Calculated values of volume per atom and density for 11 crystals that contain barium follow. Method: LDA, program: ABINIT 10.8.3.

| crystal | volume per atom (Å³) | density (g/cm³) |
|---|---|---|
| BaTiO3 (Amm2) | 12.4 | 6.2 |
| BaF2 (P6_3/mmc) | 15.8 | 6.2 |
| BaTiO3 (P4mm) | 12.4 | 6.3 |
| BaBrF (P4/nmm) | 23.7 | 5.5 |
| BaC2 (I4/mmm) | 21.7 | 4.1 |
| BaTiO3 (R3m) | 12.4 | 6.2 |
| BaH2 (P6_3/mmc) | 15.8 | 4.9 |
| BaLiF3 (cubic perovskite) | 11.8 | 5.7 |
| BaTiO3 (cubic perovskite) | 12.2 | 6.3 |
| BaRuO3 (cubic perovskite) | 12.2 | 7.8 |
| BaSi2 (CdI2 type) | 23.9 | 4.5 |

As a rule, the entries with larger volumes per atom show lower densities. BaTiO3 (P4mm) and BaLiF3 go against this: BaTiO3 (P4mm) has the larger volume per atom (12.4 Å³ against 11.8 Å³), yet its density is higher, 6.3 g/cm³ against 5.7 g/cm³. Density is mean atomic mass divided by volume per atom. For BaTiO3 (P4mm) the volume per atom is larger than for BaLiF3, yet the mean atomic mass is 46.64 u against 40.25 u. The heavier atoms are why BaTiO3 (P4mm) ends up denser.